### Boron vacancies: outward shift of the neighbours, defect formation energy, maximum shift of a host atom and density of states near the Fermi level

Calculations with PBE in Quantum ESPRESSO 7.5 provide the outward shift of the neighbours, defect formation energy, maximum shift of a host atom and density of states near the Fermi level of the 7 boron vacancies gathered in the table below.

```
crystal    crystal structure                                                                              defect  mean outward shift of neighbours (Å)  defect formation energy (eV)  max. shift of a host atom (Å)  DOS within 0.4 eV of the Fermi level (states/eV per atom)
Ta3B2                 P4/mbm                                                         B vacancy, cell of 29 atoms                                 0.105                          3.32                          0.105                                                      0.365
YB2                   P6/mmm                 B vacancy, −1% biaxial strain in the (0001) plane, cell of 35 atoms                                 0.295                          1.50                          0.295                                                      0.352
Co23B6                 Fm-3m                                                         B vacancy, cell of 28 atoms                                −0.045                          1.01                          0.057                                                      1.119
Mo3B2                 P4/mbm                                                         B vacancy, cell of 29 atoms                                 0.027                          1.44                          0.047                                                      0.535
Ti3NbB4                   Pm  B vacancy (site 1 of 4), −2.4% biaxial strain in the (010) plane, cell of 31 atoms                                 0.172                          2.99                          0.173                                                      0.519
B13C2                   R-3m                                           B vacancy (next to 2 C), cell of 29 atoms                                 0.131                          0.70                          0.131                                                      0.138
Fe2Co21B6              Fm-3m                                                         B vacancy, cell of 28 atoms                                −0.045                          1.82                          0.060                                                      1.103
```

The density of states near the Fermi level broadly moves against the outward shift of the neighbours, so that crystals whose outward shift of the neighbours is larger tend to have a density of states near the Fermi level that is lower. A departure from this tendency is seen for the B vacancy in YB2 and the B vacancy in B13C2. Of the two, the B vacancy in YB2 has the larger outward shift of the neighbours, 0.295 Å compared with 0.131 Å, whereas its density of states near the Fermi level, 0.352 states/eV per atom, is higher than the 0.138 states/eV per atom of the B vacancy in B13C2. The highest density of states near the Fermi level in the table belongs to the B vacancy in Co23B6 and the lowest to the B vacancy in B13C2, the two values being 1.119 states/eV per atom and 0.138 states/eV per atom.

All defects are taken to be neutral, with energies given for the exchange of atoms with the pure elements.